The table lists the calculated net spin moments per atom of 10 crystals of space group P-6m2, obtained at the rSCAN level with VASP. Before these calculations, the crystal structures had been relaxed with PBE. No calculation was needed for the mean atomic mass, which followed from each formula.

```
crystal   net moment per atom (μB)  mean atomic mass (u)
LiCo6B4                        0.4                  36.7
CoNiRu2                        0.2                  79.9
Fe2TeSe                        0.0                  79.6
LiCo6Bi4                       0.8                 108.8
Gd2Se2S                        2.8                 100.9
Mn2CoPd                        2.4                  68.8
Mn2TeSe                        0.0                  79.1
CoRhRu2                        0.4                  91.0
Fe2CoPd                        2.0                  69.3
CoRu2Mo                        0.5                  89.3
```

Across these crystals, the net spin moment per atom and the mean atomic mass appeared to vary independently.